Results for crystals that contain niobium: density and mean nearest-neighbour distance

The 12 crystals that contain niobium in the table below were calculated with r2SCAN in VASP, and for each we give the density and mean nearest-neighbour distance.

| crystal | density (g/cm³) | mean nearest-neighbour distance (Å) |
|---|---|---|
| NbVO4 (C2/c) | 5.70 | 1.94 |
| TaNb3O8 (C222) | 6.80 | 1.99 |
| Hf2NbMoO8 (C222) | 6.88 | 2.01 |
| NbVC (P4/nmm) | 7.07 | 2.06 |
| TaNbMo2P4 (Pmm2) | 8.08 | 2.49 |
| Nb2Mo3 (C2/m) | 9.54 | 2.72 |
| TaNb2C3 (I4/mmm) | 9.94 | 2.22 |
| Ta2Nb4C3 (C2/m) | 10.13 | 2.19 |
| Hf3Nb2C5 (I4/mmm) | 10.82 | 2.27 |
| HfNbCN (P3m1) | 10.82 | 2.23 |
| Hf2Nb2CN3 (P4mm) | 10.93 | 2.18 |
| NbW6 (Fmmm) | 17.51 | 2.74 |

The mean nearest-neighbour distance ranges from 1.94 Å for NbVO4 to 2.74 Å for NbW6. Crystals with a larger mean nearest-neighbour distance mostly show a higher density too, although not every pair need follow this.

TaNbMo2P4 and Hf2Nb2CN3 run against this pattern. TaNbMo2P4 has the larger mean nearest-neighbour distance (2.49 Å vs. 2.18 Å), and still its density, 8.08 g/cm³, is lower than the 10.93 g/cm³ found for Hf2Nb2CN3. For Nb2Mo3 and NbW6 the mean nearest-neighbour distance is nearly the same, 2.72 Å and 2.74 Å, whereas the density differs clearly: 9.54 g/cm³ for Nb2Mo3 and 17.51 g/cm³ for NbW6.